# Band gap and mean nearest-neighbour distance of crystals of space group R-3

This table lists the band gap and mean nearest-neighbour distance of 12 crystals of space group R-3, calculated with PBE in VASP.

| crystal | band gap (eV) | mean nearest-neighbour distance (Å) |
|---|---|---|
| MoS3O12 | 1.2 | 1.5978 |
| RbAuC2N2 | 3.4 | 1.6224 |
| Li2IrOsO6 | 0.0 | 1.9222 |
| CrSnF6 | 0.0 | 1.9800 |
| ScGaO3 | 4.2 | 1.9913 |
| AgNbO3 | 2.3 | 2.0141 |
| La4Ti3O12 | 3.0 | 2.0314 |
| HfMnO3 | 2.4 | 2.0614 |
| ScAlCl6 | 3.0 | 2.3711 |
| AlGaS3 | 1.4 | 2.3965 |
| Mo6SnS8 | 0.0 | 2.4396 |
| ScAlBr6 | 2.1 | 2.5559 |

The mean nearest-neighbour distance does not follow the band gap in any evident way within this set. Within the table, the mean nearest-neighbour distance is largest for ScAlBr6, at 2.5559 Å, and smallest for MoS3O12, at 1.5978 Å.